Density, volume per atom and bulk modulus of crystals of three elements

The values below are calculated, not measured. They give the density, volume per atom and bulk modulus of 6 crystals of three elements, from PBE runs in VASP. Unlike the other columns, the mean atomic mass follows directly from the formula.

```
crystal   structure  density (g/cm³)  mean atomic mass (u)  volume per atom (Å³)  bulk modulus (GPa)
Li2TlPb     Heusler              8.0                 106.4                 22.01                  29
Al3GaH12       R-3m              1.4                  10.2                 11.91                  33
In2AsP          R3m              5.0                  83.9                 28.01                  54
ZnBeS2         P3m1              3.3                  34.6                 17.29                  78
TiAlCu         P3m1              5.1                  46.1                 15.00                 105
AlCo2Mo      P4/mmm              8.2                  60.2                 12.24                 217
```

The table shows a trend. When the volume per atom is larger, the mean atomic mass is mostly higher too. Among the departures from this tendency is ZnBeS2. Its volume per atom of 17.29 Å³ exceeds the 12.24 Å³ of AlCo2Mo, whereas its mean atomic mass (34.6 u) is lower than the 60.2 u found for AlCo2Mo.